Logged here are 10 crystals that contain phosphorus with their volume per atom and density of states near the Fermi level, computed at the LDA level using SIESTA.

```
crystal     structure  volume per atom (Å³)  DOS within 0.2 eV of the Fermi level (states/eV per atom)
BaInP        P6_3/mmc                 27.85                                                       0.43
AlBP2           P-3m1                 14.38                                                       0.30
GaIn2As2P        Immm                 20.53                                                       0.53
GaAuAsP           R3m                 21.33                                                       0.38
SnP              R-3m                 25.53                                                       0.10
MgAuP           P-62m                 16.80                                                       0.14
Ga4AsPN2         P3m1                 15.78                                                       0.07
Sc3Ir2RuP3       Amm2                 14.50                                                       0.51
Mg2PbP2         P-4m2                 21.32                                                       0.45
Ta2Nb3P5         R-3m                 15.58                                                       0.64
```

The volume per atom is largest for BaInP (27.85 Å³) and smallest for AlBP2 (14.38 Å³). Density of states near the Fermi level and volume per atom do not appear to be connected in any clear way across these crystals.